**Computed mean nearest-neighbour distances of selected crystals of four elements**

Below are the mean nearest-neighbour distances of 9 crystals of four elements. The values are results of PW91 calculations carried out with SIESTA 5.4.2. The mean atomic mass is not a result of the calculations. It follows directly from the chemical formula.

```
crystal      structure  mean atomic mass (u)  mean nearest-neighbour distance (Å)
Li4H3BrO3       P2_1/m                  14.4                                1.488
ZrHfV4N6          C2/m                  46.5                                2.060
Al4Ga3As2N5        R3m                  38.4                                2.078
Lu2YScO6           R32                  58.0                                2.095
TiRuWC          P6_3mc                  86.2                                2.265
Al2Ga2AsP3          Cm                  45.2                                2.409
ZnNiCuPd         F-43m                  73.5                                2.557
CdHgTeSe           R3m                 129.9                                2.752
YScPt2Bi2        P-4m2                 157.0                                2.867
```

Crystals with a larger mean nearest-neighbour distance mostly also have a higher mean atomic mass. Al2Ga2AsP3 has a larger mean nearest-neighbour distance than Lu2YScO6 (2.409 Å against 2.095 Å), but its mean atomic mass is lower (45.2 u against 58.0 u). YScPt2Bi2 has the largest mean nearest-neighbour distance (2.867 Å) and Li4H3BrO3 the smallest (1.488 Å).